Calculated distance to the site's neighbours, change in volume per atom and substitution energy for point defects in crystals that contain arsenic

The table holds calculated distance to the site's neighbours, change in volume per atom and substitution energy for 9 point defects in crystals that contain arsenic. All runs used PET-OMat-S in UPET.

| crystal | crystal structure | defect | mean distance to neighbours (Å) | change in volume (%) | substitution energy (eV) |
|---|---|---|---|---|---|
| AlGa5As6 | P3m1 | Si-doped, cell of 36 atoms | 2.4258 | −0.1 | 1.0 |
| In4SbAsP2 | P-42m | Te-doped, cell of 32 atoms | 2.8936 | 0.4 | −0.5 |
| GaInSbAs | P3m1 | Se-doped, cell of 36 atoms | 2.7215 | −0.3 | −0.5 |
| BaZnCuAs2 | I-4m2 | Hf-doped, cell of 25 atoms | 3.7930 | 1.6 | 1.2 |
| Ga5As4P | Cm | Si-doped, cell of 50 atoms | 2.3941 | −0.2 | 1.0 |
| Al7As5P2 | R3m | S-doped, cell of 42 atoms | 2.4726 | −0.6 | −0.3 |
| In4Sb3As | P-43m | Sn-doped, cell of 32 atoms | 2.8484 | 0.5 | 0.3 |
| NiAs2 | Pnnm | Cu-doped, cell of 24 atoms | 2.4568 | 1.2 | 1.1 |
| Al4Sb2AsP | R3m | Si-doped, cell of 32 atoms | 2.4748 | 0.7 | 1.5 |

The change in volume per atom is largest for Hf-doped BaZnCuAs2 and smallest for S-doped Al7As5P2, at 1.6 % and −0.6 % respectively. On the whole, the substitution energy follows the change in volume per atom: a larger change in volume per atom mostly comes with a higher substitution energy. I note an exception in Te-doped In4SbAsP2 and Si-doped Ga5As4P. The change in volume per atom is 0.4 % for Te-doped In4SbAsP2 and −0.2 % for Si-doped Ga5As4P, and the substitution energy is −0.5 eV and 1.0 eV, so the substitution energy of Te-doped In4SbAsP2 is lower. For the 3 entries that contain gallium, the mean change in volume per atom comes to −0.2 %. For the others it is 0.6 %. Defect energies are for neutral defects, with atoms exchanged with the pure elements.